The effective electron mass, minimum direct gap and formation energy of crystals of three elements

Calculations with PBE+D3(BJ) in GPAW supplied the effective electron mass, minimum direct gap and formation energy of the 14 crystals of three elements shown in the table.

| crystal | electron mass (mₑ) | minimum direct gap (eV) | formation energy (eV/atom) |
|---|---|---|---|
| Li3SI (R3) | 0.336 | 3.501 | −1.4056 |
| LiBiCl4 (C2/m) | 0.780 | 3.032 | −1.3707 |
| CdPbI4 (P2/m) | 0.514 | 2.495 | −0.8991 |
| Si4PbC5 (I-4) | 0.347 | 2.422 | 0.0969 |
| TaSbCl8 (P2) | 2.226 | 2.006 | −1.2649 |
| Zn2SeS (P-4m2) | 0.137 | 1.646 | −0.7627 |
| ZrZnI6 (R3) | 0.637 | 1.458 | −1.0838 |
| ZnGeBr6 (R3) | 0.550 | 1.440 | −0.8248 |
| WTeSe (P-3m1) | 0.462 | 1.369 | −0.2959 |
| SrSnO2 (P4mm) | 0.429 | 1.234 | −2.0097 |
| Sn5SeS9 (Cm) | 0.375 | 1.143 | −0.5345 |
| W4TeS7 (P3m1) | 0.454 | 1.012 | −0.8236 |
| Pt2SnS6 (P-31m) | 0.731 | 0.916 | −0.5005 |
| CdPbO2 (P2_1/m) | 0.383 | 0.881 | −0.9260 |

Among the crystals listed, TaSbCl8 has the largest effective electron mass, at 2.226 mₑ, and Zn2SeS the smallest effective electron mass, at 0.137 mₑ. Across the table, the effective electron mass and the formation energy vary without a recognizable connection.